17 crystals that contain rhenium with their bulk modulus, density and Poisson's ratio, calculated with PBEsol in the unnamed code.

\begin{tabular}{lrrr}
\hline
crystal & bulk modulus (GPa) & density (g/cm³) & Poisson's ratio \\
\hline
AlRe2B2 (Cmmm) & 299 & 13.294 & 0.3049 \\
ReTeS (F-43m) & 81 & 9.116 & 0.2593 \\
NbRe2 (CdI2 type) & 314 & 16.679 & 0.3152 \\
Ca2LiReO6 (Fm-3m) & 111 & 5.512 & 0.2731 \\
Sr2LiReO6 (Fm-3m) & 104 & 6.479 & 0.2619 \\
MnCd2Re5Ge4 (Cmmm) & 172 & 11.913 & 0.2847 \\
Ba2LiReO6 (Fm-3m) & 95 & 7.165 & 0.2795 \\
NaInRe2O8 (I-4) & 22 & 5.644 & 0.3871 \\
CrRe2MoO12 (I4/mmm) & 231 & 5.759 & 0.2845 \\
ZrTi3Re8 (P3m1) & 275 & 14.725 & 0.3789 \\
ZrTiRe4 (P6\_3mc) & 273 & 14.825 & 0.3794 \\
Nb2VRe (P2/m) & 235 & 11.325 & 0.3390 \\
ReW3 (P2/m) & 339 & 19.866 & 0.3025 \\
ReGe2 (C2/m) & 174 & 11.581 & 0.2507 \\
Zr3TiRe8 (P3m1) & 272 & 14.926 & 0.3773 \\
Re2W3 (R-3m) & 346 & 20.089 & 0.3017 \\
La2ReO5 (P4/n) & 132 & 7.878 & 0.3106 \\
\hline
\end{tabular}

Mostly, a crystal with a higher bulk modulus also has a higher density. CrRe2MoO12 and ReTeS go against this. CrRe2MoO12 has the higher bulk modulus (231 GPa against 81 GPa) but a lower density (5.759 g/cm³ against 9.116 g/cm³). For the 6 crystals that contain oxygen, the mean bulk modulus is 116 GPa, compared with 253 GPa for the rest. In Ca2LiReO6 111 GPa, Sr2LiReO6 104 GPa, Ba2LiReO6 95 GPa, one element moves down its group and bulk modulus falls at each step.